Here we compare 9 crystals of space group P6_3/mmc by their elastic constant C13, minimum optical phonon frequency and Debye temperature. The values are not measured but calculated, with PBE in the unnamed plane-wave code.

| crystal | C13 (GPa) | min. optical phonon at Γ (cm⁻¹) | elastic Debye temperature (K) |
|---|---|---|---|
| TiMoN2 | 153.5 | 126 | 822.0 |
| WMoN2 | 216.7 | 75 | 615.8 |
| AlCuO2 | 82.7 | 76 | 613.8 |
| GaInO3 | 118.9 | 81 | 489.7 |
| GaCuO2 | 92.5 | 53 | 463.2 |
| CuScO2 | 95.5 | 53 | 459.1 |
| AlW3C2 | 176.8 | 29 | 394.7 |
| InCuO2 | 93.1 | 38 | 336.2 |
| KBa3Ru2O9 | 24.5 | −63 | 300.1 |

No crystal in the table exceeds TiMoN2 in Debye temperature, which reaches 822.0 K there, and none falls below KBa3Ru2O9, at 300.1 K. By and large, Debye temperature and minimum optical phonon frequency rise together in this table, with a higher Debye temperature usually meaning a higher minimum optical phonon frequency. An exception is WMoN2: its Debye temperature is higher than that of GaInO3 (615.8 K against 489.7 K), yet its minimum optical phonon frequency is lower (75 cm⁻¹ against 81 cm⁻¹). In the series AlCuO2 613.8 K, GaCuO2 463.2 K, InCuO2 336.2 K, only one element changes, moving down its group, and the Debye temperature falls at each step. If we separate the 6 crystals that contain oxygen from the rest, we find a mean Debye temperature of 443.7 K for them and of 610.8 K for the others. In the table, a negative frequency stands for an imaginary one. An imaginary frequency shows that the structure is not stable in this form.